Results for films that contain oxygen: electron affinity, minimum direct gap and ionisation energy

This table gives the electron affinity, minimum direct gap and ionisation energy of 13 films that contain oxygen. All values were calculated with LDA using CP2K. Prior to these calculations, the crystal structures were relaxed with HSE06.

| crystal | crystal structure | film | electron affinity (eV) | minimum direct gap (eV) | ionisation energy (eV) |
|---|---|---|---|---|---|
| Bi2SeO6(110) | Ccce | 10.7 Å | 4.3 | 2.61 | 6.9 |
| ScVO4(001) | I4_1/a | 13.2 Å | 5.7 | 2.45 | 8.1 |
| InBiO3(11-20) | R3c | 8.8 Å | 4.1 | 2.44 | 6.5 |
| Pb3O4(100) | Pbam | 6.8 Å | 4.9 | 1.91 | 6.7 |
| ZnAlNO(100) | Pca2_1 | 11.0 Å | 4.1 | 1.79 | 5.8 |
| Bi2SO2(100) | Pnnm | 7.6 Å | 3.8 | 1.59 | 5.3 |
| Mg2ZnCdO4(11-20) | P3m1 | 5.0 Å | 4.2 | 1.53 | 5.7 |
| SnPb3O6(11-20) | R-3 | 5.9 Å | 4.1 | 1.44 | 5.5 |
| Zn2GaNO2(100) | Cmc2_1 | 14.4 Å | 4.6 | 1.31 | 6.0 |
| SnO2(110) | Pbcn | 7.3 Å | 6.4 | 1.27 | 7.6 |
| MgNiO3(0001) | R-3 | 9.0 Å | 6.6 | 1.27 | 7.9 |
| LaBiO4(001) | C2/c | 10.3 Å | 5.2 | 0.73 | 6.0 |
| Y2ZnNiO6(11-20) | R-3 | 5.4 Å | 6.0 | 0.41 | 6.4 |

Looking at the electron affinities and ionisation energies together, a larger electron affinity is mostly accompanied by a higher ionisation energy. This does not hold for LaBiO4(001) and Bi2SeO6(110). Although the electron affinity of LaBiO4(001) is larger (5.2 eV compared with 4.3 eV), its ionisation energy of 6.0 eV is lower than the 6.9 eV of Bi2SeO6(110). The smallest electron affinity in this set is that of Bi2SO2(100) (3.8 eV), and the largest is that of MgNiO3(0001) (6.6 eV).